# Table of band gap and longitudinal speed of sound for crystals that contain lead

For 17 crystals that contain lead, the table gives the band gap and longitudinal speed of sound as calculated in VASP at the r2SCAN level.

```
crystal,structure,band gap (eV),longitudinal speed of sound (km/s)
SiPb3,P-4m2,0.0,2.61
MgHgPb2As4,I-4,0.0,3.38
GePbSe2,P4/mmm,0.0,3.90
SiGe2Pb,P-4m2,0.0,4.17
MoPbO3,cubic perovskite,0.0,5.51
SrPb3S4,Pm-3m,0.8,3.91
SrPbO3,cubic perovskite,0.0,5.41
HgPbTe2,P4/mmm,0.0,2.72
CsPbI3,Cmcm,2.8,2.14
Mg2SiPbP4,I-4,1.1,5.45
PbO,rock salt,0.0,3.84
Si6SnPb,R3m,0.0,5.62
CdPb2Te3,P-3m1,0.3,3.00
Pb4Te2SeS,Pmmm,0.4,3.27
SnPb3Te4,Pm-3m,0.3,3.23
Pb4SeS3,Pmmm,0.6,3.58
IrPb,NiAs type,0.0,3.70
```

Si6SnPb has the highest longitudinal speed of sound in the table, 5.62 km/s, and CsPbI3 has the lowest longitudinal speed of sound, 2.14 km/s. Knowing the band gap of a crystal in this table tells little about its longitudinal speed of sound. For the 3 entries that contain oxygen, the mean longitudinal speed of sound comes to 4.92 km/s. The other entries average 3.62 km/s.